**Computed band gap and ionisation energy for films with (001) faces**

We calculated the band gap and ionisation energy of 9 films with (001) faces with PBEsol, using GPAW 26.7.0, and collected the results in the table below.

| crystal | crystal structure | film | band gap (eV) | ionisation energy (eV) |
|---|---|---|---|---|
| TaInO4(001) | P2/c | 5.2 Å | 2.791 | 6.949 |
| ZnSnO3(001) | C2/m | 22.6 Å | 1.702 | 7.744 |
| MnWO4(001) | P2/c | 5.0 Å | 1.574 | 5.726 |
| ZnP2(001) | P4_12_12 | 4.6 Å | 1.485 | 5.062 |
| Ge2Sn(001) | C2/m | 5.4 Å, H-capped | 1.034 | 4.806 |
| SnSO(001) | P2_13 | 8.6 Å | 0.676 | 6.015 |
| Sr3Cd2O5(001) | – | 13 Å, Cd at the surface | 0.582 | 5.825 |
| Al3In2N5(001) | – | 10 Å, In at the surface | 0.369 | 2.026 |
| NaSi2(001) | P4_132 | 6.4 Å | 0.193 | 4.145 |

The band gap mostly goes up with the ionisation energy. SnSO(001) and MnWO4(001) run the other way. The ionisation energy of SnSO(001), at 6.015 eV, is higher than the 5.726 eV of MnWO4(001), yet the band gap of SnSO(001) is smaller, at 0.676 eV against 1.574 eV. Sr3Cd2O5(001) and ZnP2(001) break the pattern too. With 5.825 eV, Sr3Cd2O5(001) has the higher ionisation energy of the two, while ZnP2(001) has 5.062 eV. Even so, Sr3Cd2O5(001) has the smaller band gap: 0.582 eV, compared with 1.485 eV for ZnP2(001). The ionisation energy is highest for ZnSnO3(001) (7.744 eV) and lowest for Al3In2N5(001) (2.026 eV).